### Crystals that contain magnesium: calculated maximum zone-centre phonon frequency without LO shift, Poisson's ratio and longitudinal speed of sound

Using MACE at the MACE-MPA-0 level, we calculated the maximum zone-centre phonon frequency without LO shift, Poisson's ratio and longitudinal speed of sound of 11 crystals that contain magnesium. The results are tabulated below.

| crystal | max. phonon at Γ, no LO shift (cm⁻¹) | Poisson's ratio | longitudinal speed of sound (km/s) |
|---|---|---|---|
| MgCd4O5 (R3m) | 535 | 0.3949 | 4.56 |
| MgMn2CdO4 (Pm) | 483 | 0.3782 | 5.33 |
| Mg2ZnCdO4 (Cm) | 521 | 0.3580 | 5.61 |
| MgZn4O5 (P6_3mc) | 541 | 0.3549 | 6.13 |
| La2MgPb (P6_3/mmc) | 206 | 0.3548 | 2.85 |
| Mg3HgSe2S2 (P3m1) | 352 | 0.3410 | 4.29 |
| Mg4SiGeO8 (I-4) | 846 | 0.3050 | 6.84 |
| Mg2Fe3Co3C2 (P-4m2) | 547 | 0.2870 | 6.63 |
| MgSiAs2 (R-3m) | 280 | 0.2759 | 5.31 |
| Li6MgCl8 (Fm-3m) | 383 | 0.2579 | 5.20 |
| CsMg4As2P (P4/mmm) | 278 | 0.2277 | 3.53 |

The highest longitudinal speed of sound in the table belongs to Mg4SiGeO8, at 6.84 km/s, and the lowest to La2MgPb, at 2.85 km/s. Crystals with a higher maximum zone-centre phonon frequency without LO shift generally have a higher longitudinal speed of sound as well, although the trend is not without exceptions. Compare MgCd4O5 with MgMn2CdO4: the former has the higher maximum zone-centre phonon frequency without LO shift, at 535 cm⁻¹ against 483 cm⁻¹, but its longitudinal speed of sound of 4.56 km/s is lower than the 5.33 km/s of MgMn2CdO4.